Table of work function and net spin moment per atom for films with (11-20) faces

The table listed the work function and net spin moment per atom of 9 films with (11-20) faces, calculated with PBEsol in VASP.

\begin{tabular}{lrrrr}
\hline
crystal & crystal structure & film & work function (eV) & net moment per atom (μB) \\
\hline
Mn2Co2SiGe(11-20) & P-6m2 & 7.9 Å & 4.806 & 1.06 \\
AlCo(11-20) & WC type & 6.8 Å & 4.264 & 0.34 \\
FePd(11-20) & R-3m & 8.0 Å & 4.546 & 1.62 \\
Ni4PdPt2(11-20) & R3m & 6.6 Å & 4.870 & 0.56 \\
CoCu2Ru(11-20) & P3m1 & 3.9 Å & 4.455 & 0.51 \\
NiCu(11-20) & R-3m & 3.7 Å & 4.620 & 0.22 \\
Co3Ni2Ru(11-20) & P3m1 & 7.6 Å & 4.547 & 1.08 \\
V2Te2S(11-20) & P-6m2 & 5.6 Å & 5.041 & 0.04 \\
V2C(11-20) & CdI2 type & 7.2 Å & 3.795 & 0.16 \\
\hline
\end{tabular}

Of the crystals listed, V2Te2S(11-20) had the largest work function, 5.041 eV, and V2C(11-20) had the smallest work function, 3.795 eV. The work function of a crystal here gave no useful indication of its net spin moment per atom.